### Computed Debye temperature, longitudinal speed of sound, Young's modulus and bulk modulus for crystals that contain lithium

The following 7 crystals that contain lithium are shown with Debye temperature, longitudinal speed of sound, Young's modulus and bulk modulus. The calculations used PBEsol and were run in VASP.

| crystal | structure | elastic Debye temperature (K) | longitudinal speed of sound (km/s) | Young's modulus (GPa) | bulk modulus (GPa) |
|---|---|---|---|---|---|
| LiAl2Ru | Heusler | 503 | 6.587 | 168 | 132 |
| Li3PO4 | I-42m | 655 | 7.399 | 112 | 78 |
| Li4Mg4As3P | P-43m | 460 | 6.075 | 93 | 51 |
| LiCdN | P2_1/c | 338 | 4.544 | 84 | 71 |
| BaCaLi2As2 | P-3m1 | 328 | 4.610 | 79 | 43 |
| LiBr | NiAs type | 267 | 3.797 | 44 | 29 |
| RbLiI2 | P4/mmm | 133 | 2.531 | 17 | 14 |

The Debye temperature and the longitudinal speed of sound tend to go together. A higher Debye temperature usually comes with a higher longitudinal speed of sound. An exception is LiCdN. It has a higher Debye temperature than BaCaLi2As2 (338 K and 328 K), yet a lower longitudinal speed of sound (4.544 km/s and 4.610 km/s). The longitudinal speed of sound is highest for Li3PO4 (7.399 km/s) and lowest for RbLiI2 (2.531 km/s).